# Results for crystals that contain oxygen: net spin moment per atom and formation energy

For this table we calculated the net spin moment per atom and formation energy of 7 crystals that contain oxygen, using r2SCAN as implemented in GPAW.

```
crystal,structure,net moment per atom (μB),formation energy (eV/atom)
Ta2CuO6,Cmmm,0.1,-2.49
ScNb2VO8,C222,0.2,-3.04
Mg3FeO4,Pm-3m,0.5,-2.47
Sr2MnO3,C2/c,0.8,-2.56
CaFeClO2,C2/m,1.0,-2.29
CdFe2O4,I4_1/amd,0.0,-1.50
YSc2TiO6,R32,0.1,-3.46
```

If you sort by formation energy, CdFe2O4 comes out on top with −1.50 eV/atom, while YSc2TiO6 sits at the bottom with −3.46 eV/atom. Knowing the formation energy of a crystal here tells you little about its net spin moment per atom. Of the crystals in the table, 3 contain iron. Their mean formation energy is −2.09 eV/atom, while the rest average −2.89 eV/atom.